Table 1 gives calculated values of minimum direct gap and lattice parameter a for 11 crystals of space group P-42m. The calculations used r2SCAN and were run in the unnamed code.

```
crystal     minimum direct gap (eV)   a (Å)
Al2InBN4                       2.51  4.3799
Al2Ga5InN8                     2.27  4.5304
YAl2InN4                       2.29  4.6827
HfTi3O8                        2.95  4.8453
Al2HgS4                        2.07  5.2182
Ga2HgS4                        1.71  5.2278
Cu2ZnSnS4                      0.28  5.4051
LiTaCu2S4                      2.43  5.4944
In2HgS4                        1.48  5.5997
Si6GeSn                        0.32  5.6081
Al2HgTe4                       1.19  5.9989
```

- Crystals with a larger lattice parameter a tend to have a smaller minimum direct gap.
- The trend does not hold for LiTaCu2S4 relative to Al2HgS4. The lattice parameter a is larger for LiTaCu2S4 (5.4944 Å) than for Al2HgS4 (5.2182 Å). The minimum direct gap of LiTaCu2S4 (2.43 eV) is nonetheless larger than that of Al2HgS4 (2.07 eV).
- The comparison of HfTi3O8 with Al2Ga5InN8 gives a further counterexample. Although HfTi3O8 has a larger lattice parameter a than Al2Ga5InN8 (4.8453 Å against 4.5304 Å), its minimum direct gap is larger (2.95 eV against 2.27 eV).
- Across the table, the minimum direct gap is largest for HfTi3O8 and smallest for Cu2ZnSnS4. The two values are 2.95 eV and 0.28 eV.
- With 5.5997 Å and 5.6081 Å, the lattice parameters a of In2HgS4 and Si6GeSn are close. Their minimum direct gaps of 1.48 eV and 0.32 eV are not.

Not every crystal considered here is known to be producible. Calculations of this type cannot decide that question, and some of the crystals exist only in theory.